# Calculated change in volume per atom and maximum gap near the Fermi level of point defects in crystals that contain magnesium

Listed below are 10 point defects in crystals that contain magnesium and their change in volume per atom and maximum gap near the Fermi level, each computed in VASP 6.6.1 with PBEsol.

```json
[
  {"crystal": "Mg4ZrSnO8", "crystal structure": "P2/m", "defect": "12.5% Bi", "change in volume (%)": 6.386, "max. gap near the Fermi level (eV)": 2.635},
  {"crystal": "MgSe", "crystal structure": "wurtzite", "defect": "2.78% S", "change in volume (%)": -0.411, "max. gap near the Fermi level (eV)": 2.534},
  {"crystal": "Mg2ZnO3", "crystal structure": "P-6m2", "defect": "In-doped, cell of 48 atoms", "change in volume (%)": 2.195, "max. gap near the Fermi level (eV)": 1.591},
  {"crystal": "MgTe", "crystal structure": "wurtzite", "defect": "5.56% Ga", "change in volume (%)": 0.074, "max. gap near the Fermi level (eV)": 1.477},
  {"crystal": "MgZnO2", "crystal structure": "Amm2", "defect": "12.5% Al, −0.5% biaxial strain in the (10-10) plane", "change in volume (%)": 0.051, "max. gap near the Fermi level (eV)": 1.185},
  {"crystal": "MgCd5Se4S2", "crystal structure": "P3m1", "defect": "6.67% Ga", "change in volume (%)": -0.325, "max. gap near the Fermi level (eV)": 0.628},
  {"crystal": "BaMg2Bi2", "crystal structure": "P-3m1", "defect": "Ge-doped, cell of 30 atoms", "change in volume (%)": -1.538, "max. gap near the Fermi level (eV)": 0.606},
  {"crystal": "MgZn5O6", "crystal structure": "P3m1", "defect": "6.67% Ga", "change in volume (%)": 0.666, "max. gap near the Fermi level (eV)": 0.537},
  {"crystal": "MgPbSeS", "crystal structure": "P-6m2", "defect": "12.5% Al, +1.6% biaxial strain in the (0001) plane", "change in volume (%)": 0.400, "max. gap near the Fermi level (eV)": 0.474},
  {"crystal": "KMgSb", "crystal structure": "P6_3mc", "defect": "Te-doped, cell of 24 atoms", "change in volume (%)": 0.893, "max. gap near the Fermi level (eV)": 0.280}
]
```

The smallest maximum gap near the Fermi level was calculated for Te-doped KMgSb, 0.280 eV, whereas Mg4ZrSnO8 with 12.5% Bi reaches the largest maximum gap near the Fermi level in the set, 2.635 eV. No clear relation between change in volume per atom and maximum gap near the Fermi level is apparent in this table.